**Table of band gaps for crystals of space group Cm**

Values of band gaps for 8 crystals of space group Cm follow. They were calculated with HSE06@PBE in GPAW. Before these calculations, each structure was relaxed with PBEsol. The mean atomic mass requires no calculation, only the formula.

| crystal | mean atomic mass (u) | band gap (eV) |
|---|---|---|
| K3TaNb2O9 | 41.9 | 3.87 |
| Mg4Zn2CdHgS8 | 49.8 | 2.69 |
| Mg4Te2SeS | 57.9 | 2.68 |
| Zn2SO | 44.7 | 2.66 |
| AlGa4InAs2P4 | 57.9 | 1.99 |
| K4AgAuSbP | 76.7 | 1.62 |
| Ga4As3P | 66.8 | 1.50 |
| Zn3CdHg2Te6 | 122.9 | 1.12 |

At 3.87 eV, the band gap of K3TaNb2O9 is the largest band gap in the table. At 1.12 eV, that of Zn3CdHg2Te6 is the smallest band gap. Crystals with a larger band gap mostly have a lower mean atomic mass. Compared with Zn2SO, Mg4Zn2CdHgS8 has the larger band gap (2.69 eV against 2.66 eV), yet its mean atomic mass of 49.8 u is higher than the 44.7 u of Zn2SO. The 3 crystals that contain phosphorus have a mean band gap of 1.70 eV, the others one of 2.60 eV.